## Minimum direct gaps of crystals of space group Cmcm

We calculated the minimum direct gaps for 9 crystals of space group Cmcm, using MS2 in VASP 6.6.1, and collected the results in the table that follows. The starting point is a set of structures relaxed with r2SCAN, a different method from the one behind these results. Unlike the other columns, the mean atomic mass follows from the formula alone.

| crystal | minimum direct gap (eV) | mean atomic mass (u) |
|---|---|---|
| CaCo2O4 | 1.40 | 31.71 |
| BaSO4 | 6.31 | 38.90 |
| BaCaZr2O6 | 3.79 | 45.59 |
| BaSrZr2O6 | 3.73 | 50.34 |
| BaZr2SnO6 | 2.64 | 53.45 |
| Te6Br2O11 | 2.80 | 57.97 |
| BaZr2PbO6 | 3.46 | 62.30 |
| SrHfO3 | 4.23 | 62.82 |
| CuAgS | 0.42 | 67.83 |

Sorting by minimum direct gap leaves the mean atomic masses scattered, so for this set there is no clear link between them. Of the crystals here, 5 contain barium. Their mean minimum direct gap is 3.99 eV, against 2.21 eV for the others. Of all the crystals here, the minimum direct gap is largest for BaSO4 (6.31 eV) and smallest for CuAgS (0.42 eV).